**Calculated density of states near the Fermi level and Fermi velocity of crystals that contain silicon**

For 14 crystals that contain silicon, the table lists density of states near the Fermi level and Fermi velocity as calculated at the SCAN level in VASP 6.6.1. I took the structures from an earlier relaxation at the PBEsol level. The mean atomic mass column comes from the formula alone, not from the calculations.

<table>
<tr><th>crystal</th><th>DOS within 0.2 eV of the Fermi level (states/eV per atom)</th><th>mean Fermi velocity (×10⁵ m/s)</th><th>mean atomic mass (u)</th></tr>
<tr><td>SiPbBi2 (R3m)</td><td>0.40</td><td>6.29</td><td>163.3</td></tr>
<tr><td>PtSi (wurtzite)</td><td>0.29</td><td>10.09</td><td>111.6</td></tr>
<tr><td>PtSi (NiAs type)</td><td>0.32</td><td>9.75</td><td>111.6</td></tr>
<tr><td>Ta2SiC (R-3m)</td><td>0.63</td><td>5.40</td><td>100.5</td></tr>
<tr><td>Pd2SiGe (P4/mmm)</td><td>0.45</td><td>7.05</td><td>78.4</td></tr>
<tr><td>TiPtSi2 (Pmmm)</td><td>0.51</td><td>4.89</td><td>74.8</td></tr>
<tr><td>TiTaSi2 (Pmm2)</td><td>0.50</td><td>5.37</td><td>71.2</td></tr>
<tr><td>LaCo2Si (R-3m)</td><td>0.74</td><td>2.77</td><td>71.2</td></tr>
<tr><td>LaNi2Si (R-3m)</td><td>0.58</td><td>4.74</td><td>71.1</td></tr>
<tr><td>NiSi (Pmmn)</td><td>0.25</td><td>6.17</td><td>43.4</td></tr>
<tr><td>SiGeP2 (Cm)</td><td>0.18</td><td>13.52</td><td>40.7</td></tr>
<tr><td>CoSi2 (fluorite)</td><td>0.32</td><td>7.95</td><td>38.4</td></tr>
<tr><td>NiSi2 (fluorite)</td><td>0.28</td><td>6.79</td><td>38.3</td></tr>
<tr><td>MgSiP2 (R-3m)</td><td>0.31</td><td>5.87</td><td>28.6</td></tr>
</table>

- I find the largest value of density of states near the Fermi level for LaCo2Si, 0.74 states/eV per atom, and the smallest for SiGeP2, 0.18 states/eV per atom.
- Where the Fermi velocity is higher, the density of states near the Fermi level tends to be lower.
- The tendency does not hold for PtSi (NiAs type) and NiSi. Although PtSi (NiAs type) has the higher Fermi velocity, 9.75 ×10⁵ m/s compared with 6.17 ×10⁵ m/s, its density of states near the Fermi level of 0.32 states/eV per atom is higher than the 0.25 states/eV per atom of NiSi.